Table of lattice parameter a, density of states near the Fermi level and density for crystals of space group P3m1

Here we list lattice parameter a, density of states near the Fermi level and density for 9 crystals of space group P3m1. The calculations used r2SCAN+rVV10 and were run in the unnamed plane-wave code. The column for mean atomic mass is taken from the formula. No calculation was needed for it. These calculations do not show whether all of these crystals can be made. Some exist only on paper.

\begin{tabular}{lrrrr}
\hline
crystal & a (Å) & DOS within 0.2 eV of the Fermi level (states/eV per atom) & density (g/cm³) & mean atomic mass (u) \\
\hline
ScInGeS & 4.42 & 0.18 & 4.431 & 66 \\
HfSnTe2Se2 & 3.91 & 0.15 & 6.807 & 118 \\
SrGeCO & 3.85 & 0.93 & 4.145 & 47 \\
Pt2TeSe2S & 3.76 & 0.24 & 9.111 & 118 \\
WSnSe4 & 3.62 & 0.25 & 7.235 & 103 \\
Ge2TeSe2S & 3.58 & 0.40 & 5.506 & 77 \\
Si3GeSnC3 & 3.37 & 0.13 & 4.628 & 39 \\
ZrSi3Ge2C2 & 3.21 & 0.25 & 4.751 & 43 \\
AlBSeC & 2.88 & 0.21 & 4.263 & 32 \\
\hline
\end{tabular}

The lattice parameter a is largest for ScInGeS and smallest for AlBSeC. The values are 4.42 Å and 2.88 Å. Crystals with a larger lattice parameter a mostly have a higher mean atomic mass as well. There are exceptions. ScInGeS is an exception. Its lattice parameter a is larger than that of Pt2TeSe2S (4.42 Å against 3.76 Å). Yet its mean atomic mass is lower: 66 u against 118 u. HfSnTe2Se2 and SrGeCO are close in lattice parameter a, with 3.91 Å and 3.85 Å. Still, their values of mean atomic mass are far apart, 118 u and 47 u. Mean lattice parameter a: 3.33 Å for the 4 crystals that contain carbon, 3.86 Å for the others.